For 8 crystals that contain germanium, the table gives volume per atom and density as calculated with PET-MAD-S 1.6 in UPET 0.3.1. Mean atomic masses are taken from the formula and are not results of the calculations.

| crystal | structure | volume per atom (Å³) | density (g/cm³) | mean atomic mass (u) |
|---|---|---|---|---|
| InPd2Ge | C222 | 17.333 | 9.587 | 100 |
| GeSb2Te4 | R-3m | 29.918 | 6.554 | 118 |
| InGeSbTe4 | I-4m2 | 30.940 | 6.284 | 117 |
| SiGe2C | Cm | 16.007 | 4.807 | 46 |
| SiGe2Sn | P6_3mc | 25.268 | 4.798 | 73 |
| Sr2MgGe2O7 | P-42_1m | 14.786 | 4.275 | 38 |
| Si6Ge3Sn2C | P1 | 20.687 | 4.253 | 53 |
| Si6GeC | R3 | 16.231 | 3.237 | 32 |

A tendency is clear: where the mean atomic mass is higher, the volume per atom is mostly larger too. Against the trend, the volume per atom of InPd2Ge (17.333 Å³) is smaller than that of SiGe2Sn (25.268 Å³), even though the mean atomic mass of InPd2Ge is higher, 100 u against 73 u.